Calculated Young's modulus, mean nearest-neighbour distance and transverse speed of sound for crystals that contain scandium

For 15 crystals that contain scandium, the Young's modulus, mean nearest-neighbour distance and transverse speed of sound were calculated at the PET-OMAD-S+D3(BJ) level using UPET 0.3.1. The results are collected in the following table.

```
crystal	Young's modulus (GPa)	mean nearest-neighbour distance (Å)	transverse speed of sound (km/s)
Sc3AlN4 (Pm-3m)	417.4	2.1762	6.3
ScN (rock salt)	409.4	2.2129	6.2
YSc4N5 (Immm)	381.5	2.2171	5.7
YSc2N3 (P-3m1)	370.3	2.2657	5.5
YSc2N3 (I4/mmm)	363.9	2.1971	5.5
Sc2Al3InN6 (Amm2)	382.5	2.0334	5.5
ScAl4GaN6 (Cm)	226.8	1.8980	4.8
YSc2InN4 (I-4m2)	308.4	2.2178	4.6
YSc2InN4 (Cmmm)	305.0	2.2820	4.5
ScInN2 (P4/mmm)	314.7	2.2595	4.4
Sc3Al3In2N8 (Cm)	261.1	2.0713	4.3
ScAl2GaN4 (P-42m)	195.7	1.9252	4.3
Sc2AlGaN4 (P3m1)	157.9	1.9611	3.8
ScIn2N3 (Cmc2_1)	116.0	2.0965	2.7
ScSbTe2Se (P2_1/m)	60.3	2.7460	2.0
```

The Young's modulus and the transverse speed of sound tend to rise together: where the Young's modulus is higher, the transverse speed of sound is usually higher too. The trend does not hold for every pair. ScInN2 has the higher Young's modulus (314.7 GPa against 226.8 GPa), yet its transverse speed of sound is lower than that of ScAl4GaN6 (4.4 km/s against 4.8 km/s).